A table of densities for crystals that contain niobium

We calculated the densities of 12 crystals that contain niobium with PBE, using VASP, and list them in the table. Only the mean atomic mass is not a calculated result. It is obtained from the formula.

\begin{tabular}{lrrr}
\hline
crystal & structure & mean atomic mass (u) & density (g/cm³) \\
\hline
Ta5NbB4 & P4/m & 104.09 & 13.597 \\
Ta5Nb5Si6 & I-4 & 96.11 & 9.905 \\
TaNb4N5 & I4/mmm & 62.26 & 9.553 \\
Nb4WC5 & R-3m & 61.55 & 9.211 \\
TiNbPb2O6 & Pmm2 & 65.12 & 8.227 \\
NbMoAs4 & C2/m & 81.42 & 8.142 \\
ZrNbPb2O6 & R3m & 69.45 & 8.056 \\
TiNbN2 & Imma & 42.20 & 6.769 \\
Zr2NbO6 & P-3m1 & 41.26 & 6.271 \\
TiNbC & P3m1 & 50.93 & 6.224 \\
NaNbO3 & R3m & 32.78 & 4.274 \\
KNbO3 & R-3 & 36.00 & 3.812 \\
\hline
\end{tabular}

Of the crystals in the table, Ta5NbB4 has the highest density, at 13.597 g/cm³, while KNbO3 has the lowest, at 3.812 g/cm³. The mean atomic mass and the density largely go together: a higher mean atomic mass usually comes with a higher density. One exception is NbMoAs4, which has a higher mean atomic mass than TaNb4N5 (81.42 u against 62.26 u) but a lower density (8.142 g/cm³ against 9.553 g/cm³). That NbMoAs4 is less dense than TaNb4N5 despite its heavier atoms is explained by its larger volume per atom, 16.6 Å³ compared with 10.8 Å³. Because density equals the mean atomic mass over the volume per atom, the extra room wins. The mean density is 11.018 g/cm³ for the 3 crystals that contain tantalum and 6.776 g/cm³ for those that do not. Because PBE tends to give slightly larger volumes than measured, the densities it yields are usually slightly too low.